## Calculated values of minimum direct gap, electron affinity and ionisation energy, films that contain oxygen

Values of minimum direct gap, electron affinity and ionisation energy were calculated for 12 films that contain oxygen using HSE06@PBE in GPAW 26.7.0 and are tabulated here. Geometries come from a prior relaxation with PBEsol.

```
crystal          crystal structure                     film  minimum direct gap (eV)  electron affinity (eV)  ionisation energy (eV)
BaO(110)                 rock salt                    7.8 Å                      3.1                   0.963                   3.839
CsSbO2(001)                   C2/c                    4.7 Å                      3.8                   1.645                   5.245
YAlO3(11-20)                  R-3c                    7.9 Å                      5.7                   2.083                   7.740
MgO(11-20)                wurtzite                    6.6 Å                      4.7                   2.325                   6.994
YNbO4(010)                    C2/c                   10.9 Å                      5.5                   2.874                   8.310
Y10Se2O13(100)                   –  11 Å, Se at the surface                      2.4                   2.896                   5.273
ZrO2(100)                        –   10 Å, O at the surface                      5.4                   3.078                   8.534
AlAgO2(11-20)             P6_3/mmc                    5.8 Å                      2.9                   3.458                   6.327
Zn2GeSn2O8(100)               C2/m                    5.2 Å                      4.1                   4.578                   8.434
SnSiO4(100)                 Pmn2_1                    7.4 Å                      2.2                   5.612                   7.851
HfSnO4(100)                   Cmmm                   10.2 Å                      2.9                   5.691                   8.525
HfGeO4(100)                   Cmmm                   13.1 Å                      2.9                   6.259                   9.194
```

Crystals with a larger electron affinity tend to have a higher ionisation energy as well, though not without exception. Y10Se2O13(100) is an exception to this: its electron affinity is larger than that of YAlO3(11-20) (2.896 eV against 2.083 eV), yet its ionisation energy is lower (5.273 eV against 7.740 eV). The tendency also fails for AlAgO2(11-20) relative to YNbO4(010). The electron affinity of AlAgO2(11-20) is larger (3.458 eV compared with 2.874 eV), whereas its ionisation energy is lower, with 6.327 eV compared with 8.310 eV. YNbO4(010) and Y10Se2O13(100) have nearly the same electron affinity (2.874 eV and 2.896 eV) but clearly different ionisation energy (8.310 eV and 5.273 eV). The ionisation energy ranges from 3.839 eV for BaO(110) to 9.194 eV for HfGeO4(100).